### Maximum gap near the Fermi level and change in volume per atom of point defects in crystals that contain oxygen

Calculations with PBEsol in VASP gave the maximum gap near the Fermi level and change in volume per atom of 10 point defects in crystals that contain oxygen, which are listed in the table.

```
crystal    crystal structure                                                               defect  max. gap near the Fermi level (eV)  change in volume (%)
CuCrO2                  C2/m                                           Pb-doped, cell of 32 atoms                               0.580                  7.19
Ag2O                    Cmme  Pb-doped, +1.6% biaxial strain in the (110) plane, cell of 24 atoms                               0.549                  2.98
MgO                rock salt                                           Sb-doped, cell of 32 atoms                               2.979                  6.65
SiO2                P4_12_12                                                               25% Sb                               3.209                  7.44
Ag2CO3                P2_1/m                                           Si-doped, cell of 36 atoms                               0.291                  1.31
HfSnO4                  Cmmm    In-doped, +3% biaxial strain in the (001) plane, cell of 24 atoms                               2.339                  0.69
K2CdSe2O6               R-3m                                                               25% Sr                               3.127                  0.73
GeSn3O8                 Cmmm                                           Al-doped, cell of 24 atoms                               1.364                 -2.93
BaSrZr2O6               Imm2                                                             8.33% Cl                               3.283                  5.43
MgZnSnO4                Imma                                           Ge-doped, cell of 28 atoms                               1.058                 -2.57
```

The change in volume per atom and the maximum gap near the Fermi level showed no clear relation in this table. The 3 crystals that contain tin averaged -1.60 % in change in volume per atom, while all other crystals averaged 4.53 %.